The table lists the volume per atom, density and band gap of 10 crystals that contain phosphorus. All values were calculated with rSCAN in VASP 6.6.1.

| crystal | structure | volume per atom (Å³) | density (g/cm³) | band gap (eV) |
|---|---|---|---|---|
| In7As2P3N2 | Imm2 | 23.07 | 5.53 | 0.0 |
| LiCdP | half-Heusler | 18.85 | 4.41 | 1.1 |
| LiMgP | half-Heusler | 17.75 | 1.94 | 1.9 |
| Al4AsP3 | Pm-3m | 16.49 | 3.47 | 0.0 |
| NbP | I4_1md | 16.05 | 6.41 | 0.0 |
| PdP2 | Pa-3 | 15.74 | 5.92 | 0.2 |
| PtP2 | Pa-3 | 15.63 | 9.10 | 1.3 |
| SiP2 | Pa-3 | 15.55 | 3.20 | 0.0 |
| MgBe2P2 | P-3m1 | 14.17 | 2.44 | 1.0 |
| NiP2 | Pa-3 | 13.36 | 5.00 | 0.0 |

The volume per atom ranges from 13.36 Å³ for NiP2 to 23.07 Å³ for In7As2P3N2. No consistent relation between the band gap and the volume per atom appears in this set. The volume per atom is not monotonic in NiP2 13.36 Å³, PdP2 15.74 Å³, PtP2 15.63 Å³, although only one element changes down the group.